For this table I ran GPAW with PBEsol on 9 films with (110) faces that contain phosphorus and took their minimum direct gap, ionisation energy and electron affinity from the output. The atomic positions and cells were taken from a prior PBE relaxation.

```
crystal         crystal structure                     film  minimum direct gap (eV)  ionisation energy (eV)  electron affinity (eV)
In5Sb3P2(110)                   –   12 Å, P at the surface                    0.313                     4.7                   4.405
In2SbP(110)                     –    9 Å, P at the surface                    0.449                     4.9                   4.465
Ga3SbP2(110)                    –  12 Å, Sb at the surface                    0.576                     4.2                   3.966
MgGeP2(110)                 I-42d                    8.2 Å                    0.997                     5.4                   4.430
InP(110)              zinc blende                   10.5 Å                    0.997                     5.2                   4.206
Al2Ga2PN3(110)               Fmm2                   11.9 Å                    1.028                     4.5                   3.641
BP(110)               zinc blende                   20.9 Å                    1.350                     5.5                   5.208
Ga3AsP2(110)                    –  12 Å, As at the surface                    1.557                     5.1                   4.078
GaP(110)                        –   12 Å, P at the surface                    1.708                     5.4                   4.230
```

I see a general trend: a higher ionisation energy usually comes with a larger electron affinity. GaP(110) and In2SbP(110) don't fit the trend. Although GaP(110) has the higher ionisation energy (5.4 eV versus 4.9 eV), its electron affinity is smaller: 4.230 eV against 4.465 eV. I see this again for InP(110) against In5Sb3P2(110). The values of 5.2 eV and 4.7 eV make InP(110) the one with the higher ionisation energy, whereas its electron affinity, at 4.206 eV, is smaller than the value for In5Sb3P2(110), 4.405 eV.